None of the numbers in this table were measured. They are the volume per atom, maximum zone-centre phonon frequency without LO shift and minimum optical phonon frequency of 14 crystals of space group P3m1 that contain sulfur, computed with PET-OMAD-S in UPET.

| crystal | volume per atom (Å³) | max. phonon at Γ, no LO shift (cm⁻¹) | min. optical phonon at Γ (cm⁻¹) |
|---|---|---|---|
| Cd2SeS | 26.40 | 261.1 | 36 |
| ZnCd3Sn2Se5S | 28.57 | 263.4 | -31 |
| CdHg3Se2S2 | 26.86 | 265.9 | 19 |
| Hg3SeS2 | 26.45 | 268.8 | 19 |
| HgBiS2 | 27.31 | 276.9 | 19 |
| Cd6Te2SeS3 | 28.28 | 283.6 | 21 |
| Cd3SeS2 | 25.84 | 288.5 | 31 |
| Cd3TeS2 | 27.64 | 289.8 | 14 |
| Zn3SeS2 | 20.24 | 328.7 | 52 |
| Zn4SeS3 | 19.98 | 333.4 | 48 |
| MgCdTeS | 28.45 | 341.0 | 38 |
| Mg3TeS2 | 25.77 | 366.3 | 44 |
| Mg3ZnHg2S6 | 22.87 | 385.8 | 19 |
| Zn3BeSeS3 | 18.66 | 570.2 | 56 |

No crystal here exceeds Zn3BeSeS3 in minimum optical phonon frequency, which reaches 56 cm⁻¹, and none falls below ZnCd3Sn2Se5S, at -31 cm⁻¹. There is a general tendency in the table for a larger volume per atom to go along with a lower minimum optical phonon frequency. The tendency does not hold everywhere. Compared with Mg3ZnHg2S6, MgCdTeS has a larger volume per atom (28.45 Å³ against 22.87 Å³) but a higher minimum optical phonon frequency (38 cm⁻¹ against 19 cm⁻¹). ZnCd3Sn2Se5S and MgCdTeS are a near match in volume per atom (28.57 Å³ and 28.45 Å³) but not in minimum optical phonon frequency, which is -31 cm⁻¹ for ZnCd3Sn2Se5S and 38 cm⁻¹ for MgCdTeS. In the series Zn3SeS2 52 cm⁻¹, Cd3SeS2 31 cm⁻¹, Hg3SeS2 19 cm⁻¹, only one element changes, moving down a group of the periodic table, and the minimum optical phonon frequency falls at every step. A negative entry among the phonon frequencies should not be read as a real vibration. It is the usual way of writing an imaginary frequency, which tells us that this arrangement of atoms is not stable.